Computed mean nearest-neighbour distance, density of states near the Fermi level and formation energy for a set of crystals of space group Cmcm

The following table contains calculated mean nearest-neighbour distance, density of states near the Fermi level and formation energy for 10 crystals of space group Cmcm. All calculations used PBEsol and were run in the unnamed plane-wave code.

```
crystal  mean nearest-neighbour distance (Å)  DOS within 0.2 eV of the Fermi level (states/eV per atom)  formation energy (eV/atom)
Ti2W                                    2.57                                                       1.32                        0.11
Ti2Ta                                   2.75                                                       1.28                        0.09
LaAu                                    3.11                                                       0.71                       -0.79
ZrNi                                    2.62                                                       0.69                       -0.48
LaTiGe2                                 2.71                                                       0.67                       -0.74
SrCoTeO                                 2.23                                                       0.56                       -1.08
NbSi2                                   2.51                                                       0.42                       -0.50
NiP                                     2.26                                                       0.41                       -0.29
ThGe2                                   2.81                                                       0.34                       -0.65
Li2Ga                                   2.63                                                       0.24                       -0.31
```

Within this set, the formation energy shows no systematic dependence on the density of states near the Fermi level. The values of density of states near the Fermi level span the interval between 0.24 states/eV per atom, for Li2Ga, and 1.32 states/eV per atom, for Ti2W.